Calculated values of ionisation energy and band gap for 10 films with (100) faces follow. Method: HSE06@PBE. Program: GPAW. Before these calculations, each structure was relaxed with PBE.

| crystal | crystal structure | film | ionisation energy (eV) | band gap (eV) |
|---|---|---|---|---|
| Al4Ga2As3P3(100) | – | 8 Å, P at the surface | 5.8 | 1.931 |
| Bi2Se3(100) | Pnma | 5.8 Å | 5.9 | 1.569 |
| ZrHfO4(100) | I-4m2 | 6.0 Å | 7.7 | 5.570 |
| Ga2InAsP2(100) | Imm2 | 6.1 Å | 5.6 | 1.145 |
| Ga2O3(100) | C2/m | 18.2 Å | 8.4 | 3.684 |
| CsLiTeO4(100) | I-4 | 12.1 Å | 8.0 | 4.517 |
| BaSrF4(100) | Pmn2_1 | 6.0 Å | 9.0 | 7.849 |
| Zn2CdS3(100) | I-4m2 | 3.9 Å | 6.7 | 3.391 |
| GaAlN2(100) | Pca2_1 | 8.2 Å | 6.5 | 3.230 |
| Sr4As2O(100) | I4/mmm | 9.7 Å | 3.0 | 1.052 |

For BaSrF4(100) the ionisation energy is 9.0 eV, the highest ionisation energy listed. For Sr4As2O(100) it is 3.0 eV, the lowest ionisation energy listed. In most cases, the band gap is larger where the ionisation energy is higher. One case against the trend: for Ga2O3(100) the ionisation energy is 8.4 eV and the band gap is 3.684 eV, for ZrHfO4(100) the ionisation energy is 7.7 eV and the band gap is 5.570 eV. The higher ionisation energy here comes with the smaller band gap. Averaged over the 3 crystals that contain arsenic, the ionisation energy is 4.8 eV. Averaged over the others, it is 7.5 eV.